## Crystals that contain iron: density of states near the Fermi level and maximum atomic spin moment

For 8 crystals that contain iron we calculated the density of states near the Fermi level and maximum atomic spin moment with LDA, using FLEUR MaX-R8.1, and collected the results in the table below. Before these calculations, all structures had been relaxed with r2SCAN. The column with the mean atomic mass was not calculated. It is simply worked out from the chemical formula.

```
crystal,mean atomic mass (u),DOS within 0.2 eV of the Fermi level (states/eV per atom),max. spin moment of an atom (μB)
Fe2NiPt5 (I4/mmm),143.2,1.2,3.074
FeNiPt2 (P4/mmm),126.2,1.0,3.027
FeCoNiPt (P4mm),92.1,1.1,2.790
TiFeBi2O6 (R-3),61.8,0.5,3.527
Fe3As (Pm-3n),60.6,0.7,2.236
Fe3As (P6_3/mmc),60.6,1.0,2.277
Fe7Ni2 (P-31m),56.5,1.3,2.413
Fe2B (I4/mcm),40.8,0.9,1.669
```

The maximum atomic spin moment ranges from 1.669 μB for Fe2B to 3.527 μB for TiFeBi2O6. Across the table, a larger maximum atomic spin moment tends to go with a higher mean atomic mass. TiFeBi2O6 and FeNiPt2 go against this tendency. TiFeBi2O6 has the larger maximum atomic spin moment of the two (3.527 μB against 3.027 μB), yet its mean atomic mass (61.8 u) is lower than that of FeNiPt2 (126.2 u). If you separate the 3 crystals that contain platinum from the others, their mean maximum atomic spin moment is 2.964 μB, against 2.424 μB for the remainder.